# Computed values of band gap and electron affinity: films with (11-20) faces

For each of 12 films with (11-20) faces, the table gives band gap and electron affinity. The values come from calculations with SCAN, carried out in GPAW 26.7.0. Structures: relaxed with PBE prior to the calculations reported here.

```
crystal           crystal structure             film  band gap (eV)  electron affinity (eV)
AlGa2As2P(11-20)               P3m1            4.0 Å          2.073                    3.66
GeSn2C(11-20)                  P3m1            7.9 Å          0.416                    4.19
AlGa2AsP2(11-20)               P3m1            4.0 Å          2.189                    3.68
Al3As2P(11-20)                 P3m1            8.0 Å          1.519                    4.24
TaGaC2(11-20)                   R3m            8.6 Å          0.758                    3.66
GaAlP2(11-20)                  P3m1            7.8 Å          2.083                    3.90
Hg2TeSe(11-20)                 P3m1            4.6 Å          1.594                    3.93
AlGa2As3(11-20)                P3m1            4.1 Å          1.942                    3.66
SiGe3(11-20)                   P3m1  6.0 Å, H-capped          2.139                    3.10
CuInS2(11-20)                  P3m1            5.9 Å          0.582                    4.58
Ga2AsP(11-20)                   R3m            8.0 Å          1.411                    4.00
Si3Sn(11-20)                   P3m1  4.1 Å, H-capped          2.937                    2.77
```

The table shows a tendency for the electron affinity to be smaller in crystals whose band gap is larger. The tendency does not hold in every case. Compare GaAlP2(11-20) and TaGaC2(11-20): the former has the larger band gap (2.083 eV against 0.758 eV), but its electron affinity is larger (3.90 eV against 3.66 eV).

Likewise, AlGa2AsP2(11-20) has a larger band gap than AlGa2As2P(11-20) (2.189 eV and 2.073 eV), but a larger electron affinity (3.68 eV and 3.66 eV). Of all entries, Si3Sn(11-20) has the largest band gap, 2.937 eV, and GeSn2C(11-20) the smallest band gap, 0.416 eV.